Included here are 10 crystals of space group Cmmm, each with its degree of spin polarisation near the Fermi level and mean nearest-neighbour distance. The calculations were carried out in VASP 6.6.1 at the LDA level.

\begin{tabular}{lrr}
\hline
crystal & degree of spin polarisation (\%) & mean nearest-neighbour distance (Å) \\
\hline
Cr4CN3 & 22.5 & 1.995 \\
Mn2FePd3 & 12.3 & 2.612 \\
MnMoO4 & 45.5 & 1.883 \\
CoCu & 63.7 & 2.375 \\
FeRh & 19.0 & 2.507 \\
FeCo & 46.3 & 2.381 \\
VMnS4 & 13.9 & 2.223 \\
MnFeNiPt & 4.5 & 2.356 \\
CoRh & 46.0 & 2.489 \\
CoCu3 & 47.7 & 2.398 \\
\hline
\end{tabular}

Of the crystals listed, MnFeNiPt has the lowest degree of spin polarisation near the Fermi level (4.5 %) and CoCu the highest (63.7 %). The degree of spin polarisation near the Fermi level of a crystal here gives little indication of its mean nearest-neighbour distance.

Of the crystals in the table, 4 contain cobalt. Their mean degree of spin polarisation near the Fermi level is 50.9 %, whereas the others average 19.6 %. For MnMoO4 and FeCo, the degree of spin polarisation near the Fermi level is much the same, 45.5 % as against 46.3 %. The mean nearest-neighbour distance is not: 1.883 Å for MnMoO4 and 2.381 Å for FeCo.